The calculations used MACE-MPA-0 in MACE 0.3.16 and cover 13 crystals that contain hafnium. For each, the table gives the bulk modulus, volume per atom and minimum optical phonon frequency.

| crystal | bulk modulus (GPa) | volume per atom (Å³) | min. optical phonon at Γ (cm⁻¹) |
|---|---|---|---|
| Hf3Si3N8 (R-3m) | 250.2 | 10.95 | -96.9 |
| ZrHfNb2N4 (Pmmm) | 272.0 | 11.54 | -61.3 |
| SrHfSe3 (cubic perovskite) | 63.6 | 28.04 | -53.0 |
| ZrHfSnPb3O9 (P3m1) | 123.6 | 14.77 | 24.5 |
| Mg4HfGeO8 (P3m1) | 99.5 | 11.94 | 24.9 |
| Hf2Ta3CrC6 (Cm) | 294.8 | 11.22 | 33.5 |
| HfZnCu2Se4 (I-4) | 57.1 | 23.68 | 44.4 |
| HfSnS4 (Imma) | 42.5 | 23.94 | 48.0 |
| Zr2Hf2N3 (R3m) | 215.3 | 13.60 | 72.0 |
| Hf4ZnAl6Ag (C2/m) | 138.3 | 17.43 | 75.1 |
| HfTi2NbN4 (P4/mmm) | 259.1 | 10.57 | 82.8 |
| HfNb2NiSi4 (Pm) | 183.7 | 14.98 | 87.2 |
| HfTaNb2C4 (C2/m) | 328.9 | 11.61 | 107.0 |

In most cases, the crystals with the larger volume per atom have the lower bulk modulus. The tendency does not hold for HfNb2NiSi4 and Mg4HfGeO8. Although HfNb2NiSi4 has a larger volume per atom, 14.98 Å³ compared with 11.94 Å³, its bulk modulus of 183.7 GPa is higher than the 99.5 GPa of Mg4HfGeO8. The same kind of deviation occurs for HfTaNb2C4 and Hf3Si3N8. HfTaNb2C4 shows the larger volume per atom of the two, 11.61 Å³ compared with 10.95 Å³. Its bulk modulus is still higher than that of Hf3Si3N8, 328.9 GPa compared with 250.2 GPa. For the 4 crystals that contain niobium, the mean bulk modulus is 260.9 GPa. The remaining crystals average 142.8 GPa.

In the table, imaginary phonon frequencies are listed as negative values. Their presence means that the structure is unstable in the given arrangement.